For 8 point defects in crystals that contain niobium, I calculated the density of states near the Fermi level and distance to the site's neighbours with PBEsol as implemented in the unnamed plane-wave code. The results are collected in the following table.

```
crystal  crystal structure                             defect  DOS within 0.4 eV of the Fermi level (states/eV per atom)  mean distance to neighbours (Å)
NbS2                     –  Cl-doped, sheet, cell of 36 atoms                                                       0.43                           2.6650
NbCoCu                Imma                             25% Mn                                                       1.11                           2.7872
NbC              rock salt                             3.7% N                                                       0.36                           2.2664
NbAu2               P6/mmm         Ta-doped, cell of 27 atoms                                                       0.36                           2.9597
Nb3Ir                Pm-3n         Co-doped, cell of 32 atoms                                                       0.80                           2.8317
Nb3Si                Pm-3n         Ga-doped, cell of 32 atoms                                                       1.08                           2.8690
Ti2NbN3             I4/mmm         Sn-doped, cell of 30 atoms                                                       0.43                           2.1325
NbAl3               I4/mmm                           6.67% In                                                       0.19                           2.8764
```

I could not identify a clear trend linking the densities of states near the Fermi level to the distances to the site's neighbours in this set. Of the crystals in the table, NbCoCu with 25% Mn has the highest density of states near the Fermi level (1.11 states/eV per atom) and NbAl3 with 6.67% In the lowest (0.19 states/eV per atom).